# Computed band gap on the k-point mesh, formation energy and volume per atom for a set of crystals of space group P6_3

Using VASP 6.6.1 at the PBE level, the band gap on the k-point mesh, formation energy and volume per atom were computed for 9 crystals of space group P6_3, and the table below reports them. Zero stands for any gap under 0.1 eV. No calculation is needed for the mean atomic mass, since it follows from the formula alone.

```
crystal,gap on the k-point mesh (eV),formation energy (eV/atom),mean atomic mass (u),volume per atom (Å³)
Dy3GaNiSe7,0.6,-1.57,97.39,23.41
Nd3GaCoSe7,0.0,-1.58,92.85,24.79
Nd3GaNiSe7,0.7,-1.60,92.83,24.96
Ho3CdNiS7,0.0,-1.58,74.19,20.77
Tb3GaFeS7,0.0,-1.76,68.90,20.64
Sm3GaCoS7,0.0,-1.76,67.01,21.14
Dy3AlCoS7,0.0,-1.85,66.49,20.10
Dy3AlFeS7,0.5,-1.85,66.23,20.00
Nd3AlNiS7,0.9,-1.86,61.90,21.83
```

The highest formation energy in this set belongs to Dy3GaNiSe7 (-1.57 eV/atom), and the lowest formation energy belongs to Nd3AlNiS7 (-1.86 eV/atom). As a broad tendency, the crystals with a higher mean atomic mass are also the ones with a higher formation energy, though not in every case.

The comparison between Nd3GaNiSe7 and Ho3CdNiS7 departs from this pattern, since Nd3GaNiSe7 has the higher mean atomic mass, 92.83 u against 74.19 u, while its formation energy is lower, -1.60 eV/atom against -1.58 eV/atom. A mean formation energy of -1.85 eV/atom is found for the 3 crystals that contain aluminium, and one of -1.64 eV/atom for the remaining crystals. These calculations leave open whether all the crystals can be made, since some of them have so far existed only on paper.